## Crystals that contain hafnium: density and longitudinal speed of sound

Table below has 11 crystals that contain hafnium. Columns: density and longitudinal speed of sound. All values calculated with SevenNet-l3i5 in SevenNet 0.13.0.

```
crystal              density (g/cm³)  longitudinal speed of sound (km/s)
HfPdSi2 (Pmma)                 8.553                                4.49
HfMnO3 (R-3)                   7.492                                5.31
NaHf2BiO6 (Fm-3m)              8.192                                5.73
ZrHfWN3 (P3m1)                11.954                                5.75
HfTiTa2O8 (Cmm2)               8.249                                6.00
BaSr2Hf3O9 (P4/mmm)            7.621                                6.17
ZrHf2C2N (P-3m1)              10.727                                6.26
HfNbCN (C2)                   10.551                                6.38
Ba4Zr3HfO12 (Im-3m)            6.489                                6.47
HfTiN2 (P4/mmm)                9.804                                6.77
Hf2SiGeO8 (Pmmm)               7.518                                7.15
```

The density of ZrHfWN3 is the highest here, 11.954 g/cm³. That of Ba4Zr3HfO12 is the lowest, 6.489 g/cm³. In this table, longitudinal speed of sound does not track density in any visible way.